Below are density and volume per atom of 15 crystals of space group Pm. None of the values is measured. They were computed in VASP with PBE. The mean atomic mass column needs no calculation. The formula alone fixes it.

```
crystal        density (g/cm³)  volume per atom (Å³)  mean atomic mass (u)
Ta4W2CN5                  14.2                 11.44                 97.79
ZrHfIrP                   11.3                 18.04                123.23
Zr4CoPt3Si4                9.6                 16.13                 93.45
ZrTiPt2Si4                 8.7                 15.33                 80.20
Ni2Ru2Si2GeSn              8.0                 14.73                 70.88
ZrHf2NiSi4                 7.7                 16.64                 77.40
Ni3MoSi2Ge2                7.1                 13.79                 59.18
GeSn5N8                    5.7                 16.22                 55.59
Zr3TiSe2O6                 5.1                 15.49                 47.96
GaInAsP                    4.8                 25.13                 72.61
Zn3CdSe2S2                 4.7                 23.31                 66.33
Si3GeSn4                   4.6                 28.36                 78.97
Si5Ge6Sn                   4.2                 23.09                 57.91
Al2GaInPN3                 4.1                 15.67                 38.94
ScAlB2N4                   3.2                  9.78                 18.70
```

There is no clear pattern between the density and the volume per atom in this data. Density equals mean atomic mass over volume per atom. Mass in u over volume in Å³, times 1.6605, gives g/cm³. Mean volume per atom: 13.28 Å³ for the 4 crystals that contain nitrogen, 19.09 Å³ for all others. The volume per atom spans from 9.78 Å³ for ScAlB2N4 to 28.36 Å³ for Si3GeSn4. PBE usually gives volumes slightly larger than measured. Densities therefore come out slightly too low.